## Calculated minimum direct gaps of crystals that contain oxygen

Values of minimum direct gaps are given for 10 crystals that contain oxygen. They were obtained from HSE06@PBE calculations run in GPAW. Before the calculations reported here, each structure was relaxed using PBE. Unlike the other columns, the mean atomic mass requires no calculation beyond the formula.

<table>
<tr><th>crystal</th><th>mean atomic mass (u)</th><th>minimum direct gap (eV)</th></tr>
<tr><td>AlPO4 (P6_3mc)</td><td>20.33</td><td>7.1</td></tr>
<tr><td>LaAlO3 (I4/mcm)</td><td>42.78</td><td>5.4</td></tr>
<tr><td>NaNbO3 (R3c)</td><td>32.78</td><td>4.7</td></tr>
<tr><td>MgNb2O6 (P-42_1m)</td><td>34.01</td><td>4.6</td></tr>
<tr><td>HfZn2SnO6 (R3)</td><td>52.40</td><td>4.3</td></tr>
<tr><td>CdHgC2O6 (R-3)</td><td>43.30</td><td>3.9</td></tr>
<tr><td>RbSrLaMoO6 (F-43m)</td><td>50.39</td><td>3.7</td></tr>
<tr><td>AlInO3 (Imma)</td><td>37.96</td><td>3.3</td></tr>
<tr><td>NbBiO4 (P-4m2)</td><td>60.98</td><td>2.4</td></tr>
<tr><td>In6PtGe2O9 (Fm-3m)</td><td>65.18</td><td>2.4</td></tr>
</table>

Mean minimum direct gap: 5.3 eV for the 3 crystals that contain aluminium, 3.7 eV for the rest. The table shows a broad inverse relation between minimum direct gap and mean atomic mass: a larger minimum direct gap usually accompanies a lower mean atomic mass. Counter to this, HfZn2SnO6 combines a larger minimum direct gap than AlInO3 (4.3 eV against 3.3 eV) with a higher mean atomic mass (52.40 u against 37.96 u). Whether each of these crystals can actually be made is not determined by such calculations, and some are known only on paper.